For 7 crystals of space group Pbam that contain platinum, the table shows the formation energy, net spin moment per atom and lattice parameter a. These were obtained from PBE+U calculations in VASP. The mean atomic mass follows directly from the formula. No calculation is needed for it.

```
crystal       formation energy (eV/atom)  mean atomic mass (u)  net moment per atom (μB)  a (Å)
Gd4Pt7Si2                         -1.085                   158                     2.196  6.982
Gd2PtB10                          -0.511                    48                     0.000  5.711
Eu2Sc2Pt7Si2                      -0.966                   140                     1.089  6.786
Gd2Pt3Ge2                         -1.023                   149                     2.014  6.846
MnPtPbO4                          -1.391                    74                     0.000  6.346
Gd2Pt3Si2                         -1.149                   137                     0.000  6.779
Gd2InPt2                          -0.993                   164                     2.877  7.743
```

Of all crystals in the table, Gd2InPt2 has the largest lattice parameter a, at 7.743 Å. The smallest lattice parameter a belongs to Gd2PtB10, at 5.711 Å. The two orders agree fully. The order by mean atomic mass matches the order by lattice parameter a without exception.